The volume per atom, maximum atomic spin moment and density reported here for 8 crystals that contain nickel are calculated values. They were obtained with the unnamed plane-wave code, using PBEsol. Mean atomic masses were obtained from the chemical formulas rather than from the calculations.

| crystal | structure | volume per atom (Å³) | mean atomic mass (u) | max. spin moment of an atom (μB) | density (g/cm³) |
|---|---|---|---|---|---|
| GdCo3Ni2 | Cmmm | 13.219 | 75 | 6.802 | 9.451 |
| GdNi5 | P6/mmm | 13.111 | 75 | 6.867 | 9.514 |
| NiAuF6 | P-3 | 12.923 | 46 | 1.265 | 5.937 |
| Fe4Ni7Pt5 | Cmm2 | 12.302 | 101 | 3.047 | 13.580 |
| Fe3CoNi5Pt3 | Pmmm | 11.950 | 92 | 2.970 | 12.798 |
| Al4Co3Ni | Im-3m | 11.394 | 43 | 0.247 | 6.256 |
| Fe5Ni | Cmmm | 10.833 | 56 | 2.342 | 8.633 |
| ZnNi2O4 | spinel | 9.673 | 35 | 0.758 | 6.051 |

- The mean atomic masses and densities in the table are broadly correlated: crystals with a higher mean atomic mass mostly show a higher density.
- Counter to this tendency, the density of NiAuF6 (5.937 g/cm³) is lower than that of Al4Co3Ni (6.256 g/cm³), even though the mean atomic mass of NiAuF6 is higher (46 u vs 43 u).
- The greater mean atomic mass of NiAuF6 is outweighed by the larger volume per atom, 12.923 Å³ compared with 11.394 Å³ for Al4Co3Ni, so that NiAuF6 is the less dense of the two.
- Among the crystals in the table, 3 contain iron. Their mean density is 11.670 g/cm³, while that of the others is 7.442 g/cm³.
- The highest density in the table is found for Fe4Ni7Pt5, at 13.580 g/cm³, and the lowest for NiAuF6, at 5.937 g/cm³.